**Table of ionisation energy, minimum direct gap and energy above the bulk for sheets that contain tin**

The table below lists the ionisation energy, minimum direct gap and energy above the bulk of 13 sheets that contain tin. I calculated all values with rVV10 in the unnamed plane-wave code.

\begin{tabular}{lrrrr}
\hline
crystal & form & ionisation energy (eV) & minimum direct gap (eV) & energy above the bulk (J/m²) \\
\hline
Ge3SnI8 & 2 layers & 5.9 & 2.0 & 0.271 \\
SnS2 & single layer & 6.9 & 1.7 & 0.344 \\
HfSn3S8 & 3 layers & 6.7 & 0.7 & 0.378 \\
Pt2Sn3S10 & 2 layers & 6.4 & 1.3 & 0.378 \\
SnO & single layer & 5.6 & 2.9 & 0.385 \\
GeSnSb4Se8 & single layer & 5.5 & 0.8 & 0.405 \\
GeSnBi4Te8 & single layer & 5.2 & 1.0 & 0.415 \\
PtSnSe4 & single layer & 5.6 & 1.1 & 0.459 \\
FeSn2C6N6 & single layer & 5.3 & 3.4 & 0.471 \\
GeSnF4 & 2 layers & 6.4 & 4.0 & 0.474 \\
SnSe & 2 layers & 4.6 & 1.0 & 0.534 \\
SnS & 2 layers & 4.7 & 1.5 & 0.571 \\
Sn3Se3S & 2 layers & 5.0 & 0.4 & 0.654 \\
\hline
\end{tabular}

I find the highest energy above the bulk for Sn3Se3S, 0.654 J/m², and the lowest for Ge3SnI8, 0.271 J/m². A higher energy above the bulk usually goes with a lower ionisation energy here. The tendency does not hold for GeSnF4 and GeSnSb4Se8. The energy above the bulk of GeSnF4 is 0.474 J/m² and that of GeSnSb4Se8 is 0.405 J/m², but the ionisation energy of GeSnF4, 6.4 eV, is higher than the 5.5 eV of GeSnSb4Se8. The tendency is likewise broken by HfSn3S8 and Ge3SnI8: the energy above the bulk is higher for HfSn3S8 (0.378 J/m²) than for Ge3SnI8 (0.271 J/m²), but the ionisation energy is higher for HfSn3S8 (6.7 eV) than for Ge3SnI8 (5.9 eV). Of the crystals in the table, 4 contain selenium. Their mean energy above the bulk is 0.513 J/m², while the others average 0.410 J/m².